Table of calculated minimum optical phonon frequency, maximum zone-centre phonon frequency without LO shift and elastic constant C33 for crystals that contain nitrogen

We calculated the minimum optical phonon frequency, maximum zone-centre phonon frequency without LO shift and elastic constant C33 of 9 crystals that contain nitrogen using vdW-DF-C09 as implemented in SIESTA 5.4.2, and the results are collected in the following table. The mean atomic mass is not a calculated result but follows directly from the chemical formula.

| crystal | structure | mean atomic mass (u) | min. optical phonon at Γ (cm⁻¹) | max. phonon at Γ, no LO shift (cm⁻¹) | C33 (GPa) |
|---|---|---|---|---|---|
| NaN3 | R-3m | 16 | 127.58 | 2133.62 | 105.0 |
| B2PN | P-6m2 | 17 | −299.79 | 1355.80 | 61.2 |
| AlN | P-6m2 | 20 | −323.82 | 841.58 | 66.7 |
| Al2PN | R3m | 25 | 147.20 | 633.08 | 265.5 |
| ZnSiN2 | R3m | 30 | 159.55 | 991.91 | 366.7 |
| MgGeN2 | R-3m | 31 | 220.77 | 660.38 | 411.3 |
| Ni2CN | P4/mmm | 36 | −367.66 | 266.46 | 369.4 |
| InBN2 | P3m1 | 38 | 181.68 | 1126.61 | 530.6 |
| MgSnN2 | P3m1 | 43 | 118.53 | 638.59 | 190.4 |

The mean atomic mass and the elastic constant C33 tend to increase together, so that crystals whose mean atomic mass is higher mostly show a higher elastic constant C33. For MgSnN2 and MgGeN2 the tendency does not hold. With 43 u, the mean atomic mass of MgSnN2 is higher than the 31 u of MgGeN2, yet its elastic constant C33, 190.4 GPa, is lower than 411.3 GPa. Of all entries, InBN2 shows the highest elastic constant C33, 530.6 GPa, and B2PN the lowest, 61.2 GPa. In the phonon frequencies listed in this table, negative values denote imaginary frequencies, which indicate that the structure is not stable in this form.